# Values of density and mean nearest-neighbour distance in crystals of space group C2/m

This entry gives the calculated density and mean nearest-neighbour distance for 17 crystals of space group C2/m, obtained with WC in SIESTA 5.4.2. The formula of each crystal fixes its mean atomic mass, so this column is not a calculated result.

<table>
<tr><th>crystal</th><th>mean atomic mass (u)</th><th>density (g/cm³)</th><th>mean nearest-neighbour distance (Å)</th></tr>
<tr><td>Hf2Ti3N5</td><td>57</td><td>9.2</td><td>2.135</td></tr>
<tr><td>Ba2TaBiO6</td><td>76</td><td>8.0</td><td>2.165</td></tr>
<tr><td>TiMo</td><td>72</td><td>7.5</td><td>2.591</td></tr>
<tr><td>LuAlO3</td><td>50</td><td>7.3</td><td>1.952</td></tr>
<tr><td>Cd4PbS5</td><td>82</td><td>6.5</td><td>2.698</td></tr>
<tr><td>Ga2O3</td><td>37</td><td>5.8</td><td>1.879</td></tr>
<tr><td>NaSc2AuO4</td><td>47</td><td>5.6</td><td>2.060</td></tr>
<tr><td>Mg2GeSnO6</td><td>34</td><td>5.4</td><td>2.003</td></tr>
<tr><td>Cs4NiPdAs4</td><td>100</td><td>5.2</td><td>2.816</td></tr>
<tr><td>Cs2PbSe3</td><td>118</td><td>5.0</td><td>2.924</td></tr>
<tr><td>NaSc2AgO4</td><td>36</td><td>4.9</td><td>2.188</td></tr>
<tr><td>KNaGa2O4</td><td>33</td><td>4.8</td><td>2.141</td></tr>
<tr><td>Ge5Sn2S7</td><td>59</td><td>4.6</td><td>2.659</td></tr>
<tr><td>NaCu3Ru2S6</td><td>51</td><td>4.4</td><td>2.226</td></tr>
<tr><td>MgTiO3</td><td>24</td><td>3.8</td><td>1.901</td></tr>
<tr><td>MgCuS2</td><td>38</td><td>3.7</td><td>2.381</td></tr>
<tr><td>MgSiO3</td><td>20</td><td>3.6</td><td>1.785</td></tr>
</table>

At 2.924 Å, the mean nearest-neighbour distance of Cs2PbSe3 is the largest in the table. The smallest mean nearest-neighbour distance belongs to MgSiO3, with 1.785 Å. The table shows a tendency for the mean nearest-neighbour distance to be larger when the mean atomic mass is higher. One exception involves Hf2Ti3N5 and MgCuS2. The mean atomic mass of Hf2Ti3N5 (57 u) exceeds that of MgCuS2 (38 u), while its mean nearest-neighbour distance (2.135 Å) is smaller than that of MgCuS2 (2.381 Å).